Crystals of space group Pmm2 compared by band gap and volume per atom

The table below lists the band gap and volume per atom of 9 crystals of space group Pmm2, all calculated with r2SCAN in the unnamed plane-wave code.

```
crystal    band gap (eV)  volume per atom (Å³)
Co5Rh              0.000                  11.4
Sr2NbSbO6          0.000                  16.9
TiWSiC             0.000                  13.2
Al5GaSb6           1.276                  29.4
Zn4TeSe2S          1.483                  23.2
Al5GaAs6           1.782                  22.9
Al5GaP6            1.897                  20.5
SrCaTi2O6          2.415                  11.8
Sr2TiSnO6          2.690                  12.7
```

The band gap declines steadily along Al5GaP6 1.897 eV, Al5GaAs6 1.782 eV, Al5GaSb6 1.276 eV, where one element is swapped for the next one down its group. In this table, band gap and volume per atom show no clear relation to each other. Not every crystal listed here is guaranteed to be makeable. Calculations of this kind cannot settle that, and some exist only on paper.